### Lattice parameter a, band gap and formation energy of crystals of space group P31m

For 9 crystals of space group P31m, we calculated the lattice parameter a, band gap and formation energy with r2SCAN+rVV10 as implemented in the unnamed plane-wave code. The calculations do not provide the mean atomic mass. It is obtained from the formula of each crystal.

| crystal | a (Å) | band gap (eV) | mean atomic mass (u) | formation energy (eV/atom) |
|---|---|---|---|---|
| In6SbAs2P3 | 7.3942 | 0.31 | 88 | −0.2998 |
| Si2GeSn | 7.0238 | 0.43 | 62 | 0.0886 |
| MgZn3Cd2Se3S3 | 6.9306 | 1.54 | 65 | −0.9251 |
| Mg2Zn3CdSe3S3 | 6.9076 | 1.94 | 58 | −1.0580 |
| Ga6As5N | 6.6512 | 0.16 | 67 | −0.3875 |
| MgCd3Cu2O6 | 5.8877 | 0.00 | 49 | −1.1664 |
| MgCd3Co2O6 | 5.8336 | 0.00 | 48 | −1.3880 |
| MgZn2Cd3O6 | 5.8311 | 0.72 | 49 | −1.5846 |
| Al2Ga3InN6 | 5.5596 | 2.57 | 38 | −0.9339 |

In6SbAs2P3 shows the largest lattice parameter a, 7.3942 Å. At the other end, Al2Ga3InN6 has the smallest lattice parameter a, 5.5596 Å. Crystals with a larger lattice parameter a tend to have a higher mean atomic mass as well. The tendency does not hold for Si2GeSn and Ga6As5N. Although Si2GeSn has a larger lattice parameter a, 7.0238 Å compared with 6.6512 Å, its mean atomic mass of 62 u is lower than the 67 u of Ga6As5N. A mean lattice parameter a of 5.8508 Å is found for the 3 crystals that contain oxygen, while the other crystals average 6.7445 Å.

Not all crystals considered here are necessarily possible to make. Some exist only on paper, and calculations of this kind do not decide the question.